**Gap between filled and empty levels, change in volume per atom and maximum atomic spin moment of carbon-doped crystals**

The following table covers 11 carbon-doped crystals and gives their gap between filled and empty levels, change in volume per atom and maximum atomic spin moment as calculated with PBE in VASP 6.6.1.

| crystal | crystal structure | defect | gap between filled and empty levels (eV) | change in volume (%) | max. spin moment of an atom (μB) |
|---|---|---|---|---|---|
| Sn3N4 | P6_3/m | C-doped, cell of 28 atoms | 0.02 | 0.8 | 0.38 |
| Si5GeN8 | Cc | C-doped, cell of 28 atoms | 0.70 | 1.2 | 0.37 |
| Ge3N4 | I-43d | C-doped, cell of 28 atoms | 0.83 | 1.0 | 0.36 |
| Si2GeN4 | I-42d | C-doped, cell of 28 atoms | 0.90 | 1.2 | 0.35 |
| Mg2SiGeN4 | Pc | C-doped, cell of 32 atoms | 0.81 | 1.2 | 0.34 |
| BaSi6N8 | Imm2 | C-doped, cell of 30 atoms | 0.66 | 0.9 | 0.34 |
| GaAl3N4 | Pm | C-doped, cell of 32 atoms | 0.24 | 1.1 | 0.28 |
| Al5GaN6 | Cm | C-doped, cell of 36 atoms | 0.22 | 1.0 | 0.27 |
| YScGaN3 | P3m1 | C-doped, cell of 24 atoms | 0.00 | 1.0 | 0.25 |
| GaAlN2 | Cm | C-doped, cell of 36 atoms | 0.00 | 0.9 | 0.23 |
| AlIn2N3 | P3m1 | C-doped, cell of 36 atoms | 0.00 | 0.7 | 0.22 |

The maximum atomic spin moment ranges from 0.22 μB for C-doped AlIn2N3 up to 0.38 μB for C-doped Sn3N4. Crystals with a larger gap between filled and empty levels mostly have a larger maximum atomic spin moment as well. One exception is C-doped Mg2SiGeN4 compared with C-doped Sn3N4. Its gap between filled and empty levels is larger (0.81 eV against 0.02 eV), while its maximum atomic spin moment is smaller (0.34 μB against 0.38 μB). Crystals that contain aluminium, 4 in all, average 0.25 μB in maximum atomic spin moment, against 0.34 μB for the remainder.